Minimum direct gap, ionisation energy and surface energy of films with (11-20) faces that contain phosphorus

Each of the 12 films with (11-20) faces that contain phosphorus in this table has its minimum direct gap, ionisation energy and surface energy from a PBE calculation run in VASP.

| crystal | crystal structure | film | minimum direct gap (eV) | ionisation energy (eV) | surface energy (J/m²) |
|---|---|---|---|---|---|
| AlGa2AsP2(11-20) | P3m1 | 4.0 Å | 2.0 | 5.59 | 0.555 |
| InBPN(11-20) | P3m1 | 8.4 Å | 0.5 | 4.83 | 0.573 |
| Al2InP3(11-20) | P3m1 | 8.0 Å | 1.6 | 5.59 | 0.714 |
| Ga5As2P3(11-20) | R3m | 4.0 Å | 1.9 | 5.44 | 0.494 |
| Ga3AsPN(11-20) | P3m1 | 7.5 Å | 1.0 | 5.27 | 0.305 |
| Al2PN(11-20) | R3m | 3.4 Å | 2.8 | 5.86 | 0.386 |
| Al5As4P(11-20) | R3m | 6.0 Å | 0.4 | 5.39 | 0.780 |
| In2AsP(11-20) | P3m1 | 10.7 Å | 1.0 | 5.13 | 0.430 |
| GaAlP2(11-20) | R3m | 9.7 Å | 1.5 | 5.53 | 0.834 |
| Ga2In3As3P2(11-20) | R3m | 6.3 Å | 0.8 | 5.10 | 0.518 |
| Al4AsP3(11-20) | R3m | 5.9 Å | 0.4 | 5.49 | 0.885 |
| Al2InP2N(11-20) | P3m1 | 3.7 Å | 2.2 | 5.74 | 0.208 |

As a rule, though not without exceptions, the ionisation energy is higher where the minimum direct gap is larger. The rule does not hold for every pair. In2AsP(11-20) has a larger minimum direct gap than Al4AsP3(11-20) (1.0 eV against 0.4 eV), yet a lower ionisation energy (5.13 eV against 5.49 eV). The 7 crystals that contain aluminium have a mean ionisation energy of 5.60 eV, against 5.15 eV for the rest.